The 14 crystals of space group Cm below are listed with their formation energy and mean nearest-neighbour distance, computed by SevenNet-0 in SevenNet. The column of mean atomic mass is obtained directly from the composition.

| crystal | mean atomic mass (u) | formation energy (eV/atom) | mean nearest-neighbour distance (Å) |
|---|---|---|---|
| In2Cd3SiO8 | 52 | -1.5486 | 2.0197 |
| Al4In4P7N | 50 | -0.3615 | 2.3251 |
| CaHf2ZnO4F4 | 50 | -3.2007 | 2.1164 |
| Al2Ga2As3P | 56 | -0.4542 | 2.4309 |
| AlIn3BP5 | 54 | -0.1787 | 2.2830 |
| Si2GeSn | 62 | 0.0708 | 2.4534 |
| Al3Ga2BN6 | 26 | -0.9666 | 1.8015 |
| SiGeN2O | 29 | -1.1361 | 1.7197 |
| MnFe4Ni11 | 58 | -0.0330 | 2.4686 |
| Be3HgS4 | 44 | -0.6904 | 2.1740 |
| Mg2SiGeSn2O10 | 34 | -2.0393 | 1.9151 |
| NiCu2Pt | 95 | -0.0886 | 2.5445 |
| Co4Cu | 60 | 0.0706 | 2.4597 |
| ZnIn4SnN6 | 61 | 0.0400 | 2.1065 |

Crystals with a higher mean atomic mass tend to have a larger mean nearest-neighbour distance. Counter to this, ZnIn4SnN6 combines a higher mean atomic mass than Al4In4P7N (61 u against 50 u) with a smaller mean nearest-neighbour distance (2.1065 Å against 2.3251 Å). Another exception concerns In2Cd3SiO8 and Be3HgS4. Although In2Cd3SiO8 has a higher mean atomic mass than Be3HgS4 (52 u against 44 u), its mean nearest-neighbour distance is smaller: 2.0197 Å against 2.1740 Å.